**Results for crystals that contain titanium: mean nearest-neighbour distance and minimum direct gap**

For 8 crystals that contain titanium, the table gives the mean nearest-neighbour distance and minimum direct gap as we calculate them with revPBE, using Quantum ESPRESSO 7.5. We add the mean atomic mass from the formula. It is not a result of the calculations.

| crystal | structure | mean atomic mass (u) | mean nearest-neighbour distance (Å) | minimum direct gap (eV) |
|---|---|---|---|---|
| TiSiO4 | I-4 | 23.32 | 1.666 | 4.2 |
| TiO2 | P4_2/mnm | 26.62 | 1.964 | 1.9 |
| TiO2 | P3_221 | 26.62 | 1.826 | 3.4 |
| SrTiO3 | cubic perovskite | 36.70 | 2.145 | 2.2 |
| BaTiO3 | R3m | 46.64 | 2.049 | 3.3 |
| Ba2HfTiO6 | Amm2 | 59.70 | 2.149 | 3.3 |
| Ba2TiPbO6 | Amm2 | 62.57 | 2.149 | 1.1 |
| TiCoSb | half-Heusler | 76.19 | 2.567 | 1.7 |

The minimum direct gap is largest for TiSiO4, at 4.2 eV, and smallest for Ba2TiPbO6, at 1.1 eV. As a tendency, the table pairs a larger minimum direct gap with a smaller mean nearest-neighbour distance. Ba2HfTiO6 and TiO2 (P4_2/mnm) go against this tendency. The minimum direct gap of Ba2HfTiO6 is larger (3.3 eV against 1.9 eV), yet its mean nearest-neighbour distance is larger (2.149 Å against 1.964 Å).